Values of maximum shift of a host atom, outward shift of the neighbours and defect formation energy for 12 platinum vacancies are given below. They were computed with Quantum ESPRESSO 7.5 using PBEsol.

| crystal | crystal structure | defect | max. shift of a host atom (Å) | mean outward shift of neighbours (Å) | defect formation energy (eV) |
|---|---|---|---|---|---|
| Nb3Pt | Pm-3n | Pt vacancy, cell of 31 atoms | 0.043 | −0.03 | 3.2 |
| Cu3Pt | Cu3Au type | Pt vacancy, cell of 31 atoms | 0.048 | −0.05 | 1.5 |
| Fe3Pt | Cu3Au type | Pt vacancy, cell of 31 atoms | 0.058 | −0.06 | 2.8 |
| NiPt | P4/mmm | Pt vacancy, cell of 31 atoms | 0.064 | −0.06 | 1.9 |
| PdPt | R-3m | Pt vacancy, cell of 31 atoms | 0.066 | −0.06 | 1.5 |
| Fe2PdPt | I4/mmm | Pt vacancy, cell of 31 atoms | 0.072 | −0.04 | 2.7 |
| AuPt | R-3m | Pt vacancy, cell of 31 atoms | 0.084 | −0.03 | 1.5 |
| K2PtC2 | P-3m1 | Pt vacancy, cell of 29 atoms | 0.107 | 0.00 | 2.0 |
| MnPtSb | half-Heusler | Pt vacancy, cell of 23 atoms | 0.126 | −0.12 | 1.9 |
| Ti2VPt | Heusler | Pt vacancy, cell of 31 atoms | 0.148 | −0.15 | 4.7 |
| BaPtSi3 | I4mm | Pt vacancy, cell of 24 atoms | 0.368 | 0.14 | 3.4 |
| NiCuPt | half-Heusler | Pt vacancy, cell of 23 atoms | 0.771 | −0.77 | −0.3 |

Across the listed crystals, outward shift of the neighbours and maximum shift of a host atom vary without a clear connection. All defects are neutral, and defect energies are given relative to the pure elements as the source and sink of atoms.